# Table of mean nearest-neighbour distance and surface energy for a set of films with (110) faces that contain sulfur

Listed below are the mean nearest-neighbour distance and surface energy of 7 films with (110) faces that contain sulfur. All values are calculated, with Stillinger-Weber as the method and LAMMPS as the program.

```
crystal       crystal structure    film  mean nearest-neighbour distance (Å)  surface energy (J/m²)
Cd3SeS2(110)             Cmc2_1   6.3 Å                                 2.54                    0.9
Zn2CdS3(110)             Cmc2_1  11.7 Å                                 2.38                    1.1
Cd2SeS(110)               I-42d   8.4 Å                                 2.55                    0.8
CdZnS2(110)               I-42d   7.9 Å                                 2.40                    1.0
HgS(110)            zinc blende  16.6 Å                                 2.54                    0.7
CdS(110)            zinc blende  16.5 Å                                 2.53                    0.9
ZnS(110)            zinc blende   9.6 Å                                 2.34                    1.2
```

A higher surface energy is, for the most part, accompanied by a smaller mean nearest-neighbour distance. One departure from the trend concerns Cd2SeS(110) and HgS(110). With a surface energy of 0.8 J/m², Cd2SeS(110) lies above HgS(110) at 0.7 J/m², but its mean nearest-neighbour distance, 2.55 Å, is larger than that of HgS(110), 2.54 Å. Among all entries, the surface energy is highest for ZnS(110), with 1.2 J/m², and lowest for HgS(110), with 0.7 J/m².